Using VASP and PBE+U, we obtained the formation energy and net spin moment per atom of 9 crystals that contain gallium, listed in the table that follows. The mean atomic mass in the table is not a calculated quantity. It follows directly from the chemical formula.

```
crystal      structure  mean atomic mass (u)  formation energy (eV/atom)  net moment per atom (μB)
Eu2Ga3Ir      P6_3/mmc                117.55                       -0.56                       2.4
GdGaRu6Ge5        P6mm                 92.04                       -0.26                       0.5
Ba2EuAl3Ga2   P6_3/mmc                 80.88                       -0.33                       0.0
GdGaSe2O        Pca2_1                 80.18                       -2.08                       0.0
Eu2YGa6Ni9      P6/mmm                 74.41                       -0.45                       0.8
La2GaCoO6          R-3                 50.25                       -2.85                       0.0
GaInCo4O7     P6_3/mmc                 40.94                       -1.61                       0.0
AlGaCo2O5     P6_3/mmc                 32.73                       -2.04                       0.0
Li2GaNiF7         Ima2                 25.03                       -2.86                       0.0
```

On the whole, the mean atomic mass rises with the formation energy. One departure concerns Ba2EuAl3Ga2 and Eu2Ga3Ir. With -0.33 eV/atom, Ba2EuAl3Ga2 has a higher formation energy than Eu2Ga3Ir with -0.56 eV/atom, but its mean atomic mass is lower: 80.88 u compared with 117.55 u. The tendency also fails for GaInCo4O7 compared with GdGaSe2O. The formation energy of GaInCo4O7 is higher (-1.61 eV/atom against -2.08 eV/atom), and yet its mean atomic mass is lower than that of GdGaSe2O (40.94 u against 80.18 u). GdGaRu6Ge5 has the highest formation energy in the table, at -0.26 eV/atom, and Li2GaNiF7 has the lowest formation energy, at -2.86 eV/atom. The mean formation energy is -0.45 eV/atom among the 3 entries that contain europium and -1.95 eV/atom among those that do not.